Defect formation energy and maximum atomic spin moment across a set of point defects in crystals that contain oxygen

The table lists defect formation energy and maximum atomic spin moment for 11 point defects in crystals that contain oxygen, all calculated with PBEsol in VASP.

| crystal | crystal structure | defect | defect formation energy (eV) | max. spin moment of an atom (μB) |
|---|---|---|---|---|
| Ba2CaWO6 | I4/m | F interstitial, cell of 31 atoms | −0.6 | 0.410 |
| HfTiO4 | C2/m | H interstitial, cell of 37 atoms | 0.7 | 0.475 |
| LiNbO3 | R-3 | Nb interstitial, cell of 41 atoms | 1.9 | 0.218 |
| Mn2O3 | Ia-3 | Cu interstitial, cell of 41 atoms | 2.9 | 3.781 |
| Sr2NbRuO6 | I4/m | O vacancy (6-fold site), cell of 29 atoms | 5.0 | 1.081 |
| SiO2 | P3_221 | Si vacancy, cell of 26 atoms | 7.7 | 0.830 |
| CaMgO2 | R-3m | Mg vacancy, cell of 27 atoms | 8.2 | 0.199 |
| MgZnO2 | P3m1 | Mg vacancy, cell of 35 atoms | 8.5 | 0.241 |
| CaTi4P6O24 | R-3 | Ti vacancy (site 1 of 2), cell of 34 atoms | 17.2 | 0.474 |
| ZrHfO4 | I-4m2 | Hf vacancy, cell of 29 atoms | 18.3 | 0.534 |
| PaYO4 | I4_1/amd | Pa vacancy, cell of 23 atoms | 20.8 | 0.475 |

Across the table, the defect formation energy and the maximum atomic spin moment vary without a clear connection. Looking at the maximum atomic spin moment alone, the range runs from 0.199 μB for the Mg vacancy in CaMgO2 to 3.781 μB for the Cu interstitial in Mn2O3.